### Computed mean nearest-neighbour distance and formation energy of selected crystals that contain zirconium

The mean nearest-neighbour distance and formation energy given here for 10 crystals that contain zirconium are calculated values (SevenNet-0, SevenNet).

| crystal | structure | mean nearest-neighbour distance (Å) | formation energy (eV/atom) |
|---|---|---|---|
| ZrHfC2 | R-3m | 2.338 | -0.9304 |
| ZrHf5S2 | C2 | 2.480 | -0.6478 |
| ZrHfTi2O8 | P-1 | 1.989 | -3.2381 |
| ZrTiO4 | P2/c | 1.967 | -3.1973 |
| ZrCoBi | half-Heusler | 2.710 | -0.3964 |
| ZrNb3N4 | Pm-3m | 2.252 | -1.1140 |
| ZrTi3O8 | P2/m | 1.993 | -3.1012 |
| ZrHf3W2N6 | R3 | 2.225 | -1.0174 |
| MgZrO3 | C2/m | 1.995 | -2.9133 |
| Zr2HfC3 | Immm | 2.344 | -0.9064 |

The largest mean nearest-neighbour distance in the table is found for ZrCoBi, with 2.710 Å. The smallest mean nearest-neighbour distance is that of ZrTiO4, with 1.967 Å. The mean nearest-neighbour distance tends to increase with the formation energy: crystals whose formation energy is higher mostly have a larger mean nearest-neighbour distance. Although the formation energy of ZrTiO4 (-3.1973 eV/atom) is higher than that of ZrHfTi2O8 (-3.2381 eV/atom), the mean nearest-neighbour distance of ZrTiO4 (1.967 Å) is smaller than that of ZrHfTi2O8 (1.989 Å).